# Minimum direct gap and ionisation energy of films that contain tin

For 8 films that contain tin, minimum direct gap and ionisation energy were calculated with PW91 using SIESTA 5.4.2. The results are given below. Structural relaxation was performed separately, with PBEsol.

```
crystal            crystal structure              film  minimum direct gap (eV)  ionisation energy (eV)
Hf2NiPtSn2(11-20)                R3m             4.4 Å                      0.4                    3.99
Si7Sn(010)                      Cmm2  19.0 Å, H-capped                      0.4                    4.32
SnC(10-10)                  wurtzite  12.3 Å, H-capped                      1.9                    4.43
ZnSnSbAs(11-20)                  R3m             8.5 Å                      0.6                    4.63
Si3GeSn2(100)                  I-4m2   4.1 Å, H-capped                      1.5                    4.86
Sn2SeS3(110)                    Imm2            10.5 Å                      0.7                    5.72
HfSnO4(100)                     Cmmm            10.2 Å                      1.1                    7.28
SnSiO4(110)                   C222_1            10.2 Å                      2.7                    8.36
```

The data show a tendency for a higher ionisation energy to go with a larger minimum direct gap. Compare Sn2SeS3(110) (ionisation energy 5.72 eV, minimum direct gap 0.7 eV) with SnC(10-10) (ionisation energy 4.43 eV, minimum direct gap 1.9 eV). Here the crystal with the higher ionisation energy has the smaller minimum direct gap.